For 18 point defects in crystals that contain carbon, the change in volume per atom and distance to the site's neighbours shown below come from calculations with PET-MAD-S 1.6, run in UPET.

```
crystal    crystal structure                                           defect  change in volume (%)  mean distance to neighbours (Å)
TiTaAlC                P-3m1                       Si-doped, cell of 32 atoms                 -0.97                             2.93
TaMoCN                   R3m                       Ge-doped, cell of 28 atoms                  4.66                             2.50
Nb2Si3C5                P3m1                       Ge-doped, cell of 40 atoms                  2.83                             2.37
ScTaC2                  Pmmn                                            25% B                  2.77                             2.33
Ti2MoCN2               P-6m2                        P-doped, cell of 24 atoms                  4.66                             2.32
HfNbC2                  R-3m                        B-doped, cell of 28 atoms                  0.72                             2.30
Ti2Mo2CN               I-4m2                        P-doped, cell of 30 atoms                  4.50                             2.29
ZrC                rock salt                       Ta-doped, cell of 32 atoms                 -1.26                             2.29
TaNbCN                  P3m1                        B-doped, cell of 36 atoms                  0.60                             2.28
NbMoCN                  P3m1                                            25% O                  0.59                             2.26
WSiC2                   P3m1                                            25% P                 12.88                             2.24
TiVCN                    R3m                                          14.3% O                  0.71                             2.21
HfMoCN                   P-6                       Ru-doped, cell of 36 atoms                 -0.21                             2.16
TiAl2W3C2              P-3m1                                          8.33% O                 -0.39                             2.15
VMoC                      Cm  25% Nb, +1% biaxial strain in the (11-20) plane                  1.84                             2.13
MoSi4C5                  R3m                                            20% N                  3.13                             2.10
Si2GeC                    Cm                                         5.56% Ga                  0.37                             2.08
Si3GeC2                I-4m2                        B-doped, cell of 30 atoms                  1.31                             1.98
```

No clear pattern links distance to the site's neighbours and change in volume per atom among these crystals. Split the table in two. The 4 crystals that contain tantalum average 2.51 Å in distance to the site's neighbours, the remainder 2.21 Å. Si-doped TiTaAlC tops the list for distance to the site's neighbours with 2.93 Å, while B-doped Si3GeC2 comes last with 1.98 Å.